Ionisation energy, minimum direct gap and electron affinity calculated for films that contain aluminium

Here the ionisation energy, minimum direct gap and electron affinity of 15 films that contain aluminium are shown. Each value was calculated in VASP 6.6.1, with HSE06 as the method. For the relaxation of the crystal structures, which was done before these calculations, LDA had been used.

| crystal | crystal structure | film | ionisation energy (eV) | minimum direct gap (eV) | electron affinity (eV) |
|---|---|---|---|---|---|
| Al2PN(11-20) | P3m1 | 3.4 Å | 6.397 | 3.74 | 2.8 |
| AlInAsP(11-20) | R3m | 4.0 Å | 5.989 | 2.79 | 3.4 |
| AlAs(10-10) | wurtzite | 13.8 Å | 5.772 | 2.37 | 3.6 |
| AlGa4As3P2(11-20) | R3m | 7.8 Å | 5.572 | 2.24 | 3.9 |
| InAlN2(110) | I-42d | 8.2 Å | 5.926 | 2.23 | 3.8 |
| GaAlAs2(11-20) | R3m | 8.0 Å | 5.577 | 2.20 | 3.9 |
| ScAlN2(11-20) | P-6m2 | 3.5 Å | 4.276 | 2.18 | 2.1 |
| AlIn2As2P(010) | Cm | 8.3 Å | 5.616 | 2.11 | 3.7 |
| Al3GaAsP3(11-20) | R3m | 9.7 Å | 5.962 | 1.92 | 4.4 |
| Al2BiAs(11-20) | R3m | 8.4 Å | 5.001 | 1.65 | 3.8 |
| AlBAs2(11-20) | R3m | 9.1 Å | 5.319 | 1.48 | 4.3 |
| AlP(110) | zinc blende | 5.8 Å | 6.053 | 1.24 | 5.0 |
| NbAlO4(100) | Cmmm | 9.5 Å | 7.280 | 0.90 | 6.6 |
| Al2SbAs(11-20) | R3m | 6.2 Å | 5.484 | 0.65 | 4.9 |
| Al3BAs4(11-20) | R3m | 5.8 Å | 5.018 | 0.50 | 4.5 |

It can be seen that electron affinity and minimum direct gap mostly run in opposite directions: the crystals with a larger electron affinity usually have a smaller minimum direct gap. An exception to this tendency is formed by AlGa4As3P2(11-20) and AlIn2As2P(010). The electron affinity of AlGa4As3P2(11-20) is larger (3.9 eV against 3.7 eV), yet its minimum direct gap (2.24 eV) is larger than that of AlIn2As2P(010) (2.11 eV).